Maximum atomic spin moment, change in volume per atom, maximum gap near the Fermi level and distance to the site's neighbours of point defects in crystals that contain tin

We collect here the maximum atomic spin moment, change in volume per atom, maximum gap near the Fermi level and distance to the site's neighbours of 10 point defects in crystals that contain tin. Each value was computed with PBE using the unnamed code.

```
crystal    crystal structure                                                              defect  max. spin moment of an atom (μB)  change in volume (%)  max. gap near the Fermi level (eV)  mean distance to neighbours (Å)
Mg2SiSnO6                 R3                                          In-doped, cell of 40 atoms                              0.07                  4.84                                3.03                            2.160
SnO2                    Pbcn                                          In-doped, cell of 24 atoms                              0.11                  1.60                                1.02                            2.178
CdSnF6                   R-3  Bi-doped, +3% biaxial strain in the (0001) plane, cell of 32 atoms                              0.13                  1.56                                2.52                            2.156
GeSnP4O14                 P1                                                            12.5% Si                              0.13                  1.90                                3.86                            1.628
Mg2SnO4                 Imma                                          In-doped, cell of 28 atoms                              0.21                  0.63                                2.57                            2.178
SnSe2                  I-42d                                          As-doped, cell of 30 atoms                              0.40                 −1.74                                0.55                            2.664
SnP2O7                   P-1                                           N-doped, cell of 40 atoms                              0.49                  0.21                                2.09                            1.625
MgGeSnO5                Amm2                                           N-doped, cell of 48 atoms                              0.64                  1.02                                1.22                            2.050
HfSn3O8                 C2/m                                                             4.17% N                              0.69                  0.63                                1.05                            2.138
Ba2TiSnO6               Pmm2                                          Fe-doped, cell of 40 atoms                              2.75                  0.30                                0.91                            1.965
```

At 3.86 eV, the maximum gap near the Fermi level of GeSnP4O14 with 12.5% Si is the largest in the set. At 0.55 eV, that of As-doped SnSe2 is the smallest. Crystals with a larger maximum gap near the Fermi level tend to have a larger change in volume per atom.

In-doped Mg2SnO4 runs against this tendency when compared with In-doped SnO2. Its maximum gap near the Fermi level is larger, with 2.57 eV as opposed to 1.02 eV. Its change in volume per atom, however, is smaller, with 0.63 % as opposed to 1.60 %. The comparison of N-doped SnP2O7 with HfSn3O8 with 4.17% N gives a further counterexample. Although N-doped SnP2O7 has a larger maximum gap near the Fermi level than HfSn3O8 with 4.17% N (2.09 eV against 1.05 eV), its change in volume per atom is smaller (0.21 % against 0.63 %).